**Results for crystals of space group Fdd2: volume per atom and density**

For 6 crystals of space group Fdd2 I calculated the volume per atom and density with PBE, using the unnamed plane-wave code, and the following table sets out the results. The mean atomic mass is taken from the formula, so it is not a calculated result like the rest of the table.

```
crystal  volume per atom (Å³)  density (g/cm³)  mean atomic mass (u)
C                         7.5             2.65                    12
AlN                       9.8             3.48                    20
NaF                      15.0             2.32                    21
LiP3                     19.0             2.19                    25
ZnO                      11.2             6.03                    41
CdS                      23.5             5.11                    72
```

On the whole, crystals with a larger volume per atom also have a higher mean atomic mass, though the rule is not strict. I would point to NaF and ZnO as a case that goes against this. Although NaF has the larger volume per atom (15.0 Å³, compared with 11.2 Å³), its mean atomic mass (21 u) is lower than that of ZnO (41 u). Of the crystals in the table, CdS has the largest volume per atom (23.5 Å³) and C the smallest (7.5 Å³).